**Calculated maximum zone-centre phonon frequency without LO shift, elastic constant C12 and Poisson's ratio of crystals that contain nitrogen**

This section reports the maximum zone-centre phonon frequency without LO shift, elastic constant C12 and Poisson's ratio of 13 crystals that contain nitrogen. The values were computed at the r2SCAN level using the unnamed plane-wave code.

| crystal | max. phonon at Γ, no LO shift (cm⁻¹) | C12 (GPa) | Poisson's ratio |
|---|---|---|---|
| MgSnN2 (P3m1) | 676 | 95.0 | 0.2859 |
| ScN (rock salt) | 301 | 111.4 | 0.1871 |
| WN (wurtzite) | 714 | 272.7 | 0.4006 |
| Al4PN3 (P-43m) | 603 | 122.0 | 0.2524 |
| Sn3N4 (P6_3/m) | 777 | 113.2 | 0.3618 |
| GaInN2 (P3m1) | 663 | 109.9 | 0.2981 |
| Ti2VC2N (I4mm) | 678 | 171.7 | 0.2060 |
| ZnGeN2 (R3m) | 793 | 116.5 | 0.2835 |
| Al3AsPN (P3m1) | 683 | 75.6 | 0.3021 |
| Zr2TaNbN4 (P-6m2) | 654 | 178.2 | 0.2584 |
| NbMo3N4 (P-6m2) | 616 | 193.7 | 0.2360 |
| Zr2TiNbN4 (P-6m2) | 658 | 163.0 | 0.2742 |
| Y3MgN (Pm-3m) | 328 | 47.6 | 0.2224 |

The maximum zone-centre phonon frequency without LO shift and the Poisson's ratio tend to increase together. Ti2VC2N and Zr2TaNbN4 run against this tendency. Ti2VC2N has the higher maximum zone-centre phonon frequency without LO shift (678 cm⁻¹ against 654 cm⁻¹), yet its Poisson's ratio is lower (0.2060 against 0.2584).